The table below gives the formation energy and mean nearest-neighbour distance of 9 crystals that contain platinum, calculated with PET-OMat-S in UPET. Not every crystal in this list is necessarily one that can be made. Calculations like these do not decide that, and some of the crystals exist only on paper.

```
crystal     structure  formation energy (eV/atom)  mean nearest-neighbour distance (Å)
AlPt3          I4/mcm                     -0.7008                                2.661
Pd2PtRuSi4         Pm                     -0.5997                                2.435
Ni2Pt2SiGe       P4mm                     -0.5138                                2.367
Al12CuPt3       Im-3m                     -0.3631                                2.760
Ni3Pt3Sn2       P-4m2                     -0.3073                                2.729
Zn3Pt3As2        Pmm2                     -0.1738                                2.643
MnFeNi5Pt        Imma                     -0.1574                                2.502
Fe5Pt          P4/mmm                     -0.0493                                2.501
Co3Pt2          P-3m1                      0.0536                                2.531
```

If you look for a link between mean nearest-neighbour distance and formation energy in these data, you will not find a clear one.